Minimum direct gaps of crystals of space group R3m

We calculated the minimum direct gaps of 10 crystals of space group R3m at the revTPSS level with VASP 6.6.1. The values are listed in the table below. The crystal structures had previously been relaxed with r2SCAN. The mean atomic mass listed in the table is not a calculated quantity but follows directly from the chemical formula.

```
crystal    mean atomic mass (u)  minimum direct gap (eV)
AgNO3                        34                     2.35
MgScGaO4                     29                     3.36
CaZn3O4                      38                     0.98
Cd5Se2S3                     82                     0.86
Al5SbAs3P                    51                     0.96
NaNO3                        17                     2.88
ScZnInO4                     41                     1.84
MgHgTe2                     120                     0.42
SiGe                         50                     0.84
Al3In2P5                     47                     1.71
```

Crystals with a larger minimum direct gap generally have a lower mean atomic mass, although the trend is not without exceptions. MgScGaO4 and NaNO3 provide a counterexample. The minimum direct gap of MgScGaO4 is larger (3.36 eV against 2.88 eV), but the mean atomic mass of MgScGaO4 is higher (29 u against 17 u). MgScGaO4 shows the largest minimum direct gap of all entries, 3.36 eV. At the other end of the range lies MgHgTe2, with 0.42 eV.